The table covers 18 point defects in crystals that contain hafnium. Its columns give the distance to the site's neighbours and substitution energy, computed with r2SCAN+D3(BJ) in the unnamed plane-wave code.

| crystal | crystal structure | defect | mean distance to neighbours (Å) | substitution energy (eV) |
|---|---|---|---|---|
| ZrHfTe2Se2 | P2/m | I-doped, cell of 24 atoms | 3.01 | -0.4 |
| HfSnSe2S2 | P3m1 | Sb-doped, cell of 24 atoms | 2.88 | 3.5 |
| Zr2Hf3Se10 | P-3m1 | Sb-doped, cell of 45 atoms | 2.88 | 3.0 |
| Zr2Hf3Se7S3 | P3m1 | Br-doped, cell of 45 atoms | 2.83 | 0.5 |
| HfS3 | P2_1/m | Ge-doped, cell of 32 atoms | 2.80 | 4.7 |
| HfSeS | P-3m1 | Br-doped, cell of 48 atoms | 2.77 | -0.1 |
| Hf4TaTe4S6 | P-3m1 | Cl-doped, cell of 60 atoms | 2.64 | -1.3 |
| HfTaTeSe3 | Pm | Cl-doped, cell of 24 atoms | 2.63 | -0.2 |
| Hf2SeS3 | P3m1 | Lu-doped, cell of 24 atoms | 2.63 | 0.4 |
| HfSe2 | CdI2 type | S-doped, cell of 27 atoms | 2.54 | -0.5 |
| Hf2TiTaSe8 | C2/m | P-doped, cell of 36 atoms | 2.48 | 1.0 |
| HfSiC2 | P3m1 | P-doped, cell of 36 atoms | 2.41 | -0.7 |
| HfO2 | Pca2_1 | F-doped, cell of 24 atoms | 2.27 | 2.4 |
| HfTa2C3 | I4/mmm | B-doped, cell of 30 atoms | 2.27 | 0.8 |
| HfTaNbC3 | I4mm | Mo-doped, cell of 30 atoms | 2.26 | 1.6 |
| Hf5NbC6 | P-3m1 | W-doped, cell of 48 atoms | 2.23 | 1.6 |
| ZrHfC | Pmn2_1 | W-doped, cell of 24 atoms | 2.14 | 0.9 |
| Sr2ZrHfO6 | I4/m | H-doped, cell of 30 atoms | 2.13 | 6.6 |

The largest distance to the site's neighbours belongs to I-doped ZrHfTe2Se2, with 3.01 Å. The smallest distance to the site's neighbours belongs to H-doped Sr2ZrHfO6, with 2.13 Å. The substitution energy says little about the distance to the site's neighbours here. The two do not follow each other in any clear way. The mean distance to the site's neighbours is 2.26 Å for the 5 crystals that contain carbon, and 2.65 Å for the rest. Each defect carries no charge. The energies assume atoms are exchanged with the pure elements.